Computed density of states near the Fermi level, band gap and volume per atom: crystals of two elements

LDA+U calculations in VASP give the density of states near the Fermi level, band gap and volume per atom shown below for 10 crystals of two elements. Mean atomic masses come directly from the formulas, not from the calculations.

| crystal | DOS within 0.2 eV of the Fermi level (states/eV per atom) | band gap (eV) | mean atomic mass (u) | volume per atom (Å³) |
|---|---|---|---|---|
| LaIn3 (Cu3Au type) | 0.52 | 0.0 | 120.8 | 25.26 |
| NbO2 (P4_2/mnm) | 0.51 | 0.0 | 41.6 | 11.74 |
| GdIn3 (Cu3Au type) | 0.47 | 0.0 | 125.4 | 23.32 |
| LuIn3 (Cu3Au type) | 0.43 | 0.0 | 129.9 | 22.29 |
| MgIn3 (Cu3Au type) | 0.38 | 0.0 | 92.2 | 22.96 |
| WO2 (P4_2/mnm) | 0.25 | 0.0 | 71.9 | 10.81 |
| CdO (rock salt) | 0.22 | 0.0 | 64.2 | 12.62 |
| GdP (rock salt) | 0.13 | 0.0 | 94.1 | 22.30 |
| GdAs (rock salt) | 0.12 | 0.0 | 116.1 | 24.00 |
| MoO2 (P4_2/mnm) | 0.05 | 0.0 | 42.6 | 11.36 |

The volume per atom spans from 10.81 Å³ for WO2 to 25.26 Å³ for LaIn3. Crystals whose volume per atom is larger tend to have a higher mean atomic mass as well. An exception: GdAs has the larger volume per atom (24.00 Å³ against 22.29 Å³ for LuIn3) but a lower mean atomic mass (116.1 u against 129.9 u). Although LuIn3 and GdP nearly match in volume per atom (22.29 Å³ against 22.30 Å³), their mean atomic masses are clearly apart, 129.9 u against 94.1 u.